## Crystals of space group P-6m2 that contain nitrogen and their density of states near the Fermi level, mean nearest-neighbour distance, Fermi velocity and density

We calculated the density of states near the Fermi level, mean nearest-neighbour distance, Fermi velocity and density of 8 crystals of space group P-6m2 that contain nitrogen with rev-vdW-DF2, using VASP, and collected the results in the table.

<table>
<tr><th>crystal</th><th>DOS within 0.2 eV of the Fermi level (states/eV per atom)</th><th>mean nearest-neighbour distance (Å)</th><th>mean Fermi velocity (×10⁵ m/s)</th><th>density (g/cm³)</th></tr>
<tr><td>BaSiN2</td><td>0.44</td><td>2.2291</td><td>5.61</td><td>3.52</td></tr>
<tr><td>SiPbN2</td><td>0.60</td><td>2.0488</td><td>4.38</td><td>6.68</td></tr>
<tr><td>MgSiN2</td><td>0.67</td><td>1.8678</td><td>1.96</td><td>2.52</td></tr>
<tr><td>FeBN2</td><td>0.45</td><td>1.6295</td><td>3.10</td><td>3.68</td></tr>
<tr><td>CdSiN2</td><td>0.53</td><td>1.9618</td><td>3.47</td><td>4.74</td></tr>
<tr><td>SiSnN2</td><td>0.54</td><td>1.9715</td><td>4.16</td><td>4.99</td></tr>
<tr><td>CaSiN2</td><td>0.78</td><td>2.0274</td><td>3.10</td><td>2.11</td></tr>
<tr><td>SrSiN2</td><td>0.52</td><td>2.1266</td><td>4.72</td><td>2.84</td></tr>
</table>

Compare the Fermi velocity and mean nearest-neighbour distance columns: a higher Fermi velocity tends to go with a larger mean nearest-neighbour distance. Not every pair follows this. For CdSiN2 and CaSiN2 the Fermi velocity is 3.47 ×10⁵ m/s and 3.10 ×10⁵ m/s, and the mean nearest-neighbour distance is 1.9618 Å and 2.0274 Å, so CdSiN2 has the higher Fermi velocity but the smaller mean nearest-neighbour distance. A series in which one element moves down its group shows the mean nearest-neighbour distance increasing at every step: MgSiN2 1.8678 Å, CaSiN2 2.0274 Å, SrSiN2 2.1266 Å, BaSiN2 2.2291 Å. The largest mean nearest-neighbour distance in the table belongs to BaSiN2 (2.2291 Å), the smallest to FeBN2 (1.6295 Å).